# Table of surface energy and mean nearest-neighbour distance for films with (110) faces

The following table covers 18 films with (110) faces. The surface energy and mean nearest-neighbour distance given there were calculated in UPET with PET-OMat-S.

| crystal | crystal structure | film | surface energy (J/m²) | mean nearest-neighbour distance (Å) |
|---|---|---|---|---|
| LiInTe2(110) | I-42d | 6.9 Å | 0.3 | 2.745 |
| InAlSb2(110) | I-42d | 6.7 Å | 0.4 | 2.729 |
| PtSn4(110) | Ccce | 8.4 Å | 0.5 | 2.724 |
| ZnSnSb2(110) | I-42d | 8.9 Å | 0.4 | 2.714 |
| InAs(110) | zinc blende | 6.4 Å | 0.5 | 2.671 |
| HfCo(110) | CsCl type | 6.7 Å | 1.6 | 2.641 |
| AlPd(110) | CsCl type | 8.7 Å | 1.1 | 2.605 |
| NbAs(110) | I4_1md | 7.3 Å | 1.9 | 2.577 |
| NiRu(110) | P4/mmm | 7.2 Å | 2.5 | 2.496 |
| Fe(110) | bcc | 8.0 Å | 2.6 | 2.455 |
| VFe(110) | CsCl type | 12.0 Å | 2.4 | 2.428 |
| NiSiAs(110) | half-Heusler | 9.9 Å | 0.7 | 2.381 |
| AlNiCu(110) | half-Heusler | 3.9 Å | 1.3 | 2.368 |
| NiSi2(110) | fluorite | 9.5 Å | 1.1 | 2.318 |
| ScN(110) | rock salt | 11.1 Å | 2.7 | 2.170 |
| NbN(110) | I4_1md | 7.2 Å | 2.6 | 2.158 |
| MgF2(110) | rutile | 6.5 Å | 0.6 | 1.951 |
| TiMoN(110) | Imma | 4.5 Å | 2.5 | 1.949 |

The mean nearest-neighbour distance ranges from 1.949 Å for TiMoN(110) to 2.745 Å for LiInTe2(110). The mean nearest-neighbour distance and the surface energy tend to move in opposite directions: crystals with a larger mean nearest-neighbour distance mostly show a lower surface energy. For NiRu(110) and MgF2(110) the tendency is reversed. The mean nearest-neighbour distance is 2.496 Å for NiRu(110) and 1.951 Å for MgF2(110), while the surface energy is 2.5 J/m² and 0.6 J/m², so that the surface energy of NiRu(110) is higher despite its larger mean nearest-neighbour distance. Likewise, HfCo(110) has a larger mean nearest-neighbour distance than NiSiAs(110), at 2.641 Å against 2.381 Å, but a higher surface energy, at 1.6 J/m² against 0.7 J/m². For MgF2(110) and TiMoN(110), the mean nearest-neighbour distance hardly differs (1.951 Å against 1.949 Å), while the surface energy differs clearly (0.6 J/m² against 2.5 J/m²).